**Results for crystals of three elements: net spin moments per atom**

The following table gives 12 crystals of three elements together with their net spin moments per atom, as obtained from r2SCAN+rVV10 calculations run in VASP. Before these calculations, the structures had been relaxed with another method, rVV10. The column with the mean atomic mass follows from the formula alone, not from the calculations.

| crystal | structure | mean atomic mass (u) | net moment per atom (μB) |
|---|---|---|---|
| CrBN2 | P-6m2 | 22.7 | 0.519 |
| VCrS4 | P-6m2 | 38.5 | 0.493 |
| VSnS4 | C2/m | 49.6 | 0.165 |
| FeBrCl | P3m1 | 57.1 | 1.333 |
| HfVS4 | P-3m1 | 59.6 | 0.167 |
| Mn2AsBr | P3m1 | 66.2 | 0.002 |
| Pt2MoS6 | C2/m | 75.4 | 0.222 |
| VMoBr6 | P-31m | 78.3 | 0.625 |
| HfVSe4 | P-3m1 | 90.9 | 0.179 |
| VMoI6 | P-31m | 113.5 | 0.625 |
| ReTeSe | P-3m1 | 130.9 | 0.325 |
| ReMoTe4 | P-6m2 | 132.1 | 0.160 |

We looked for a connection between net spin moment per atom and mean atomic mass in these data but found none that is clear. The net spin moment per atom ranges from 0.002 μB for Mn2AsBr up to 1.333 μB for FeBrCl. It helps to split the table in two. Of the crystals, 3 contain bromine, and their mean net spin moment per atom is 0.653 μB, whereas the other crystals have a mean of 0.317 μB.